Work function, layer spacing and energy above the bulk of sheets that contain selenium

This memo covers 9 sheets that contain selenium. Their work function, layer spacing and energy above the bulk come from PBE+D3(BJ) calculations run in VASP and are given in the table that follows.

| crystal | form | work function (eV) | layer spacing (Å) | energy above the bulk (J/m²) |
|---|---|---|---|---|
| GeSe2 | 2 layers | 5.52 | 5.951 | 0.38 |
| GeSeS | 3 layers | 5.62 | 5.852 | 0.39 |
| Hf3TaSe8 | 2 layers | 5.00 | 6.102 | 0.49 |
| HfTaSe4 | 4 layers | 4.83 | 6.098 | 0.56 |
| Ta2Se3S | 2 layers | 5.53 | 6.246 | 0.58 |
| TaMoSe4 | 3 layers | 5.45 | 6.302 | 0.61 |
| TiSe2 | 5 layers | 5.32 | 5.903 | 0.61 |
| PtSe2 | 3 layers | 4.64 | 4.904 | 0.72 |
| CoSe | 4 layers | 4.25 | 5.314 | 0.73 |

The table shows an inverse tendency between work function and energy above the bulk. A larger work function mostly comes with a lower energy above the bulk. A counterexample: TaMoSe4 (work function 5.45 eV, energy above the bulk 0.61 J/m²) and HfTaSe4 (work function 4.83 eV, energy above the bulk 0.56 J/m²). The work function of TaMoSe4 is larger, yet its energy above the bulk is higher.

GeSe2 and Ta2Se3S have nearly the same work function (5.52 eV and 5.53 eV), but clearly different energy above the bulk: 0.38 J/m² against 0.58 J/m². The largest work function in the table belongs to GeSeS, and the smallest work function belongs to CoSe.